# Crystals of space group Pmm2 that contain sulfur, calculated lattice parameter b and lattice parameter a

The lattice parameter b and lattice parameter a of 9 crystals of space group Pmm2 that contain sulfur in this table come from r2SCAN+D3(BJ) calculations in VASP. The mean atomic mass is not a calculated result. It follows from the formula.

| crystal | mean atomic mass (u) | b (Å) | a (Å) |
|---|---|---|---|
| TaW2MoS8 | 75 | 12.251 | 3.211 |
| TaReSn2S8 | 72 | 11.983 | 3.387 |
| ZrTaW2S8 | 75 | 12.252 | 3.286 |
| ReMo3S8 | 61 | 12.282 | 3.163 |
| TaW3S8 | 82 | 12.265 | 3.210 |
| TaMo3S8 | 60 | 12.195 | 3.213 |
| TaWSn2S8 | 72 | 12.060 | 3.418 |
| VW3S8 | 72 | 12.188 | 3.169 |
| W2SeS3 | 90 | 12.604 | 3.201 |

Where the lattice parameter b is larger, the lattice parameter a is usually smaller. The trend fails for ZrTaW2S8 against VW3S8. Lattice parameter b: 12.252 Å and 12.188 Å. Lattice parameter a: 3.286 Å and 3.169 Å. So ZrTaW2S8 has the larger lattice parameter b, yet its lattice parameter a is larger. Averaged over the 6 crystals that contain tantalum, the lattice parameter a is 3.288 Å. The remaining crystals average 3.178 Å.

Not every crystal here is known to be makeable. Calculations of this kind cannot settle that, and some of these crystals exist only on paper.